I used the unnamed code with r2SCAN to calculate the lattice parameter b and effective electron mass of 11 crystals of space group Fmm2 that contain sulfur. The table collects the results.

| crystal | b (Å) | electron mass (mₑ) |
|---|---|---|
| MgCu2SiSe2S2 | 7.832 | 0.23 |
| ZnAg2GeSe2S2 | 7.873 | 0.11 |
| CdCu2SiSe2S2 | 7.926 | 0.17 |
| Zn2AlAgSe2S2 | 8.054 | 0.18 |
| MgAg2GeSe2S2 | 8.135 | 0.17 |
| GaCd2AgSe2S2 | 8.437 | 0.13 |
| Mg2ZnHgTe2S2 | 8.661 | 0.17 |
| Li3PSe2S2 | 9.264 | 0.62 |
| Na3PSe2S2 | 10.537 | 0.63 |
| Tl4SeS3 | 11.283 | 0.29 |
| K3PSe2S2 | 11.796 | 0.84 |

In this table the largest lattice parameter b belongs to K3PSe2S2, with 11.796 Å, and the smallest lattice parameter b to MgCu2SiSe2S2, with 7.832 Å. As a rule, the lattice parameter b and the effective electron mass rise together in this table, though not in every case. The tendency does not hold for GaCd2AgSe2S2 and MgCu2SiSe2S2. The lattice parameter b of GaCd2AgSe2S2 is larger (8.437 Å against 7.832 Å), but its effective electron mass (0.13 mₑ) is smaller than that of MgCu2SiSe2S2 (0.23 mₑ). Averaged over the 3 crystals that contain phosphorus, the lattice parameter b is 10.532 Å. For the rest it is 8.525 Å. The lattice parameter b grows steadily as the changing element moves down its group (Li3PSe2S2 9.264 Å, Na3PSe2S2 10.537 Å, K3PSe2S2 11.796 Å).